The table below lists the density of states near the Fermi level and Fermi velocity of 9 crystals that contain oxygen, all calculated with AM05 in VASP.

```
crystal	structure	DOS within 0.2 eV of the Fermi level (states/eV per atom)	mean Fermi velocity (×10⁵ m/s)
InPbO2	P4/mmm	0.3	5.02
Cu2O	antifluorite	1.4	1.12
CoNiO2	R-3m	0.6	2.02
CuO	wurtzite	1.1	2.37
Ti2CO	R-3m	0.4	4.84
InCuO2	P3m1	0.4	1.93
In2CO	P3m1	0.2	4.33
CsO2	I4/mmm	2.3	0.93
CoPtO2	R-3m	0.2	5.59
```

On the whole, the density of states near the Fermi level and the Fermi velocity move in opposite directions: a higher density of states near the Fermi level tends to come with a lower Fermi velocity. The trend breaks for CuO and InCuO2. CuO has a density of states near the Fermi level of 1.1 states/eV per atom and InCuO2 one of 0.4 states/eV per atom, yet the Fermi velocity is 2.37 ×10⁵ m/s for CuO and 1.93 ×10⁵ m/s for InCuO2, so higher for CuO. The 3 crystals that contain indium have a mean density of states near the Fermi level of 0.3 states/eV per atom, the others one of 1.0 states/eV per atom.